The mean nearest-neighbour distance and density of states near the Fermi level shown here were calculated for 11 crystals that contain tantalum with CP2K at the PBE level.

```
crystal	structure	mean nearest-neighbour distance (Å)	DOS within 0.2 eV of the Fermi level (states/eV per atom)
TaW7	C2/m	2.7402	0.38
TaCuW2	P4mm	2.7097	0.43
TaNbSi2	Immm	2.5971	0.46
TiTaSiGe	Pm	2.5485	0.56
TaSnS8	P422	2.2382	0.22
Ca2TaBiO6	P4/mmm	2.2293	0.09
Ta2NbCN2	P3m1	2.2228	0.41
TaNb3WC5	R3m	2.2125	0.37
Ta2Nb4C3	Cm	2.1941	0.33
Ta2V2SiC3	R3m	2.1855	0.60
TaB2	P6/mmm	2.0008	0.35
```

Knowing the density of states near the Fermi level of a crystal in this table says little about its mean nearest-neighbour distance. No crystal in the table exceeds the mean nearest-neighbour distance of TaW7, 2.7402 Å, and none falls below that of TaB2, 2.0008 Å.